The minimum direct gaps shown here for 11 crystals of two elements are calculated values. The unnamed code was used, with r2SCAN+D3(BJ) as the method. Prior to these calculations, the structures were relaxed with r2SCAN. The mean atomic mass is derived from the formula of each crystal rather than calculated.

```
crystal         minimum direct gap (eV)  mean atomic mass (u)
TiO2 (C2/m)                       3.400                  26.6
Ga2O3 (C2/m)                      3.053                  37.5
ZnAs (Pbca)                       1.025                  70.2
TiO2 (Pnma)                       3.079                  26.6
Si3Ge11 (Cm)                      1.075                  63.1
CuP2 (P2_1/c)                     1.016                  41.8
SnO2 (C2/m)                       1.890                  50.2
ZnS (P3m1)                        2.708                  48.7
Si3N4 (P6_3/m)                    5.204                  20.0
Nb2O5 (C2/m)                      3.350                  38.0
ZrO2 (C2/m)                       5.188                  41.1
```

Mean atomic mass and minimum direct gap tend to run in opposite directions: where the mean atomic mass is higher, the minimum direct gap is mostly smaller. ZrO2 and TiO2 (Pnma) go against this. Although the mean atomic mass of ZrO2 (41.1 u) is higher than that of TiO2 (Pnma) (26.6 u), a larger minimum direct gap is obtained for ZrO2: 5.188 eV against 3.079 eV. A further exception is seen for Si3Ge11 and CuP2, where Si3Ge11 has the higher mean atomic mass (63.1 u vs. 41.8 u) while its minimum direct gap, 1.075 eV, is larger than that of CuP2, 1.016 eV. For Si3N4, a minimum direct gap of 5.204 eV is calculated, which is the largest in the table. The smallest minimum direct gap is that of CuP2, 1.016 eV.